## Computed band gaps, crystals of space group P3m1 that contain sulfur

The band gaps shown here were calculated for 6 crystals of space group P3m1 that contain sulfur with VASP at the G0W0@PBE level. Structure relaxation had been done beforehand with r2SCAN+D3(BJ). Mean atomic mass follows from the formula alone and is not a result of the calculations.

| crystal | band gap (eV) | mean atomic mass (u) |
|---|---|---|
| SnSeS | 1.59 | 76.58 |
| SnPbS4 | 0.90 | 75.69 |
| W2MoS6 | 1.44 | 72.89 |
| HfSnS4 | 2.02 | 70.91 |
| ZrSnS4 | 1.89 | 56.36 |
| TiSnS4 | 1.36 | 49.14 |

HfSnS4 has the largest band gap in the table (2.02 eV), and SnPbS4 has the smallest band gap (0.90 eV). Band gap and mean atomic mass do not appear to be linked in any clear way here. Down the group, the band gap increases steadily: TiSnS4 1.36 eV, ZrSnS4 1.89 eV, HfSnS4 2.02 eV.